In VASP 6.6.1, with rev-vdW-DF2, the minimum direct gap, lattice parameter c and formation energy were calculated for 13 crystals with the wurtzite structure, and the table reports the results.

```json
[
  {"crystal": "CdSe", "minimum direct gap (eV)": 0.4, "c (Å)": 7.117, "formation energy (eV/atom)": -0.560},
  {"crystal": "SnSe", "minimum direct gap (eV)": 0.7, "c (Å)": 6.154, "formation energy (eV/atom)": -0.308},
  {"crystal": "SnC", "minimum direct gap (eV)": 0.8, "c (Å)": 5.863, "formation energy (eV/atom)": 0.747},
  {"crystal": "GeTe", "minimum direct gap (eV)": 1.0, "c (Å)": 6.177, "formation energy (eV/atom)": 0.078},
  {"crystal": "GeSe", "minimum direct gap (eV)": 1.2, "c (Å)": 5.836, "formation energy (eV/atom)": -0.094},
  {"crystal": "GeS", "minimum direct gap (eV)": 1.4, "c (Å)": 5.562, "formation energy (eV/atom)": -0.193},
  {"crystal": "SnO", "minimum direct gap (eV)": 1.4, "c (Å)": 5.482, "formation energy (eV/atom)": -1.029},
  {"crystal": "GaN", "minimum direct gap (eV)": 1.8, "c (Å)": 5.219, "formation energy (eV/atom)": -0.601},
  {"crystal": "PbO", "minimum direct gap (eV)": 2.0, "c (Å)": 5.650, "formation energy (eV/atom)": -1.073},
  {"crystal": "SiC", "minimum direct gap (eV)": 4.0, "c (Å)": 5.069, "formation energy (eV/atom)": -0.281},
  {"crystal": "AlN", "minimum direct gap (eV)": 4.2, "c (Å)": 5.004, "formation energy (eV/atom)": -1.597},
  {"crystal": "BeS", "minimum direct gap (eV)": 5.1, "c (Å)": 5.657, "formation energy (eV/atom)": -1.222},
  {"crystal": "BN", "minimum direct gap (eV)": 8.3, "c (Å)": 4.219, "formation energy (eV/atom)": -1.354}
]
```

Where the minimum direct gap is larger, the lattice parameter c is usually smaller. Compare BeS and GaN. Although the minimum direct gap of BeS is larger (5.1 eV against 1.8 eV), its lattice parameter c (5.657 Å) is larger than the 5.219 Å of GaN. Another exception is PbO compared with SnO. Although the minimum direct gap of PbO is larger (2.0 eV versus 1.4 eV), its lattice parameter c (5.650 Å) is larger than that of SnO (5.482 Å).